This table gives calculated values of the density of states near the Fermi level, mean nearest-neighbour distance and work function for 6 films with (101) faces, obtained with RPBE in SIESTA.

```
crystal       crystal structure                    film  DOS within 0.2 eV of the Fermi level (states/eV per atom)  mean nearest-neighbour distance (Å)  work function (eV)
CuO(101)               P4_2/mmc                  10.3 Å                                                      0.634                                 1.93               5.329
VMo2N3(101)                   –   8 Å, V at the surface                                                      0.423                                 1.94               3.755
TiMo2N3(101)                  –  8 Å, Ti at the surface                                                      0.560                                 1.97               3.234
MoN(101)                      –  8 Å, Mo at the surface                                                      0.710                                 1.97               3.817
WMo2N3(101)                   –   8 Å, W at the surface                                                      0.641                                 1.97               4.503
AgAu(101)                P4/mmm                   9.6 Å                                                      0.302                                 2.95               4.528
```

The density of states near the Fermi level is highest for MoN(101) (0.710 states/eV per atom) and lowest for AgAu(101) (0.302 states/eV per atom). Knowing the mean nearest-neighbour distance of a crystal in this table does not allow a useful estimate of its density of states near the Fermi level. Although the mean nearest-neighbour distance of VMo2N3(101) (1.94 Å) is close to that of MoN(101) (1.97 Å), the density of states near the Fermi level of VMo2N3(101) is 0.423 states/eV per atom, clearly different from the 0.710 states/eV per atom of MoN(101).